### Calculated density of states near the Fermi level, work function, surface energy and net spin moment per atom for films with (111) faces

For 10 films with (111) faces, the table reports the density of states near the Fermi level, work function, surface energy and net spin moment per atom, computed at the PBE level in GPAW.

```
crystal	crystal structure	film	DOS within 0.2 eV of the Fermi level (states/eV per atom)	work function (eV)	surface energy (J/m²)	net moment per atom (μB)
Ni3Pt(111)	Cu3Au type	6.3 Å	1.82	5.1	1.785	0.692
Ni(111)	fcc	10.2 Å	1.76	5.1	1.942	0.657
Co3Cu(111)	Cu3Au type	4.1 Å	0.87	5.0	1.791	1.351
FeNi3(111)	Cu3Au type	8.2 Å	0.85	5.0	2.010	1.204
Co3Ag(111)	Cu3Au type	4.3 Å	0.85	4.8	1.350	1.381
Fe3Ni(111)	Cu3Au type	8.3 Å	1.21	4.8	2.108	2.158
GaFe3(111)	Cu3Au type	6.3 Å	1.10	4.8	1.879	1.834
Fe3Ge(111)	Cu3Au type	4.2 Å	1.10	4.7	1.557	1.735
VAg3(111)	Cu3Au type	9.5 Å	0.99	4.3	0.952	0.876
Fe(111)	bcc	10.6 Å	1.17	3.9	2.793	2.344
```

Across the table, the net spin moment per atom mostly falls as the work function rises, though not in every case. Co3Ag(111) and VAg3(111) run against the tendency: with a work function of 4.8 eV against 4.3 eV, Co3Ag(111) has the larger work function, whereas its net spin moment per atom, 1.381 μB against 0.876 μB, is larger. Another exception is found for Fe3Ni(111) and Fe3Ge(111). Of the two, Fe3Ni(111) has the larger work function, at 4.8 eV against 4.7 eV, while its net spin moment per atom (2.158 μB) is larger than that of Fe3Ge(111) (1.735 μB). Averaged over the 5 crystals that contain iron, the net spin moment per atom is 1.855 μB, while the remaining crystals average 0.991 μB. The net spin moment per atom ranges from 0.657 μB for Ni(111) to 2.344 μB for Fe(111).